### Maximum atomic spin moments across crystals of three elements

I ran PBE calculations in Quantum ESPRESSO 7.5 on 15 crystals of three elements, and the table below collects their maximum atomic spin moments. The crystal structures were relaxed beforehand with PBEsol. Mean atomic masses come from the chemical formulas and are not part of the computed results.

| crystal | structure | max. spin moment of an atom (μB) | mean atomic mass (u) |
|---|---|---|---|
| MnCdBi2 | P4/nmm | 3.7 | 146.33 |
| CoNi2Pt | P2/m | 1.8 | 92.85 |
| HfMnSi | Cmcm | 1.4 | 87.17 |
| Al8Co3Pt5 | Pmmm | 0.9 | 85.50 |
| CrRuAs2 | Pmc2_1 | 2.0 | 75.73 |
| FeCo6Pt | P4/mmm | 2.6 | 75.57 |
| CoNi2Pd | P2/m | 1.9 | 70.68 |
| CrCoAs2 | Pmc2_1 | 1.6 | 65.19 |
| Co3Ni3Cu2 | P-4m2 | 1.8 | 60.00 |
| VWO4 | Cmmm | 1.0 | 49.80 |
| LaFeO3 | cubic perovskite | 2.3 | 48.55 |
| CuRh2O4 | spinel | 0.2 | 47.62 |
| MnCoSi | Pnma | 2.7 | 47.32 |
| Co6Si5Ge | Pmm2 | 0.4 | 47.22 |
| LiCo2O4 | Imma | 2.4 | 26.97 |

Across this table, knowing the maximum atomic spin moment says little about the mean atomic mass. For maximum atomic spin moment, the range runs from 0.2 μB for CuRh2O4 up to 3.7 μB for MnCdBi2.